# Calculated distance to the site's neighbours and change in volume per atom of zirconium-doped crystals that contain vanadium

All distance to the site's neighbours and change in volume per atom values in the following table come from PBEsol calculations in VASP. The table covers 6 zirconium-doped crystals that contain vanadium.

| crystal | crystal structure | defect | mean distance to neighbours (Å) | change in volume (%) |
|---|---|---|---|---|
| V | bcc | Zr-doped, cell of 32 atoms | 2.68 | 1.914 |
| VC | rock salt | Zr-doped, cell of 32 atoms | 2.17 | 2.991 |
| TaVO5 | Pnma | Zr-doped, cell of 28 atoms | 2.07 | 2.436 |
| K2V2MnO7 | P-42_1m | Zr-doped, cell of 24 atoms | 1.96 | 3.734 |
| TaV2 | cubic Laves | Zr-doped, cell of 24 atoms | 3.00 | 1.096 |
| V3Cr | Fm-3m | Zr-doped, cell of 32 atoms | 2.63 | 1.972 |

In most cases, the crystals whose change in volume per atom is larger are those whose distance to the site's neighbours is smaller. Compare Zr-doped VC with Zr-doped TaVO5: with change in volume per atom values of 2.991 % and 2.436 %, the change in volume per atom of Zr-doped VC is larger. Its distance to the site's neighbours, however, is larger, at 2.17 Å against 2.07 Å. Of all entries, Zr-doped K2V2MnO7 has the largest change in volume per atom, at 3.734 %, and Zr-doped TaV2 the smallest, at 1.096 %.